The data set contains 7 crystals that contain gallium. For each, the volume per atom and density were calculated with PBEsol, using GPAW.

<table>
<tr><th>crystal</th><th>structure</th><th>volume per atom (Å³)</th><th>density (g/cm³)</th></tr>
<tr><td>GaAgTe2</td><td>Pmn2_1</td><td>30.061</td><td>6.0</td></tr>
<tr><td>AlGaIn2Bi2As2</td><td>Pmm2</td><td>29.758</td><td>6.2</td></tr>
<tr><td>KGaSe2</td><td>I-42d</td><td>28.383</td><td>3.9</td></tr>
<tr><td>GaIn7As8</td><td>Pmm2</td><td>27.425</td><td>5.6</td></tr>
<tr><td>Ga4In4SbAs7</td><td>Amm2</td><td>26.173</td><td>5.5</td></tr>
<tr><td>AlGa3As2P2</td><td>I2_12_12_1</td><td>21.766</td><td>4.3</td></tr>
<tr><td>LiGa2CuS4</td><td>I-42m</td><td>19.120</td><td>3.7</td></tr>
</table>

In general, a higher density is accompanied by a larger volume per atom, with some exceptions. The tendency does not hold for Ga4In4SbAs7 and KGaSe2. Although the density of Ga4In4SbAs7 is higher (5.5 g/cm³ compared with 3.9 g/cm³), its volume per atom, 26.173 Å³, is smaller than that of KGaSe2, 28.383 Å³. To convert from atomic quantities, divide the mean atomic mass in u by the volume per atom in Å³ and multiply by 1.6605. The result is the density in g/cm³. These calculations do not indicate which of the crystals can actually be made. Some of the entries exist only on paper.